Below are minimum direct gap and c-axis thermal expansion coefficient at 300 K of 7 crystals of space group P6_3mc, all computed with PBEsol using VASP.

| crystal | minimum direct gap (eV) | c-axis thermal expansion coefficient at 300 K (×10⁻⁶/K) |
|---|---|---|
| KSnSb | 0.4 | 38.7 |
| KSnAs | 0.5 | 31.1 |
| NaSnAs | 0.5 | 29.0 |
| NaSnP | 1.2 | 27.7 |
| KSnP | 0.9 | 26.7 |
| NaSnN | 1.4 | 21.4 |
| ZnS | 2.1 | 6.1 |

Values of c-axis thermal expansion coefficient at 300 K run from 6.1 ×10⁻⁶/K (ZnS) up to 38.7 ×10⁻⁶/K (KSnSb). Crystals whose minimum direct gap is larger tend to have a smaller c-axis thermal expansion coefficient at 300 K.

Compared with KSnP, NaSnP has a larger minimum direct gap (1.2 eV, 0.9 eV) and still a larger c-axis thermal expansion coefficient at 300 K (27.7 ×10⁻⁶/K, 26.7 ×10⁻⁶/K). The series NaSnN 21.4 ×10⁻⁶/K, NaSnP 27.7 ×10⁻⁶/K, NaSnAs 29.0 ×10⁻⁶/K shows a c-axis thermal expansion coefficient at 300 K that rises at every step down the group. Averaged over the 3 crystals that contain potassium, the c-axis thermal expansion coefficient at 300 K is 32.2 ×10⁻⁶/K. For the rest it is 21.1 ×10⁻⁶/K.